Crystals that contain indium: formation energy, shear modulus and maximum zone-centre phonon frequency without LO shift

Here we compare 9 crystals that contain indium. For each one the table gives the formation energy, shear modulus and maximum zone-centre phonon frequency without LO shift. The values come from PBEsol calculations in VASP.

| crystal | formation energy (eV/atom) | shear modulus (GPa) | max. phonon at Γ, no LO shift (cm⁻¹) |
|---|---|---|---|
| Sc2AlInN4 (R3m) | -1.27 | 134.78 | 673.14 |
| ScGaIn4N6 (C2/m) | -0.24 | 100.00 | 593.21 |
| InPO4 (I4_1/amd) | -2.08 | 62.01 | 1026.49 |
| InNi3Bi (P-6m2) | 0.04 | 44.04 | 253.48 |
| Ga4InSbAs4 (R3m) | -0.22 | 33.75 | 256.31 |
| Al2InSbAs2 (Imm2) | -0.25 | 31.04 | 343.43 |
| InAs (Pa-3) | -0.11 | 26.58 | 214.85 |
| AlInBiP (P3m1) | -0.06 | 23.99 | 397.70 |
| InAuSn (half-Heusler) | -0.21 | 16.92 | 114.89 |

InAuSn shows the lowest shear modulus, 16.92 GPa. Sc2AlInN4 shows the highest, 134.78 GPa. The maximum zone-centre phonon frequency without LO shift and the shear modulus tend to rise together. A higher maximum zone-centre phonon frequency without LO shift usually goes with a higher shear modulus. An exception is AlInBiP against InNi3Bi: AlInBiP has the higher maximum zone-centre phonon frequency without LO shift of the two (397.70 cm⁻¹ against 253.48 cm⁻¹), yet its shear modulus of 23.99 GPa is lower than that of InNi3Bi (44.04 GPa).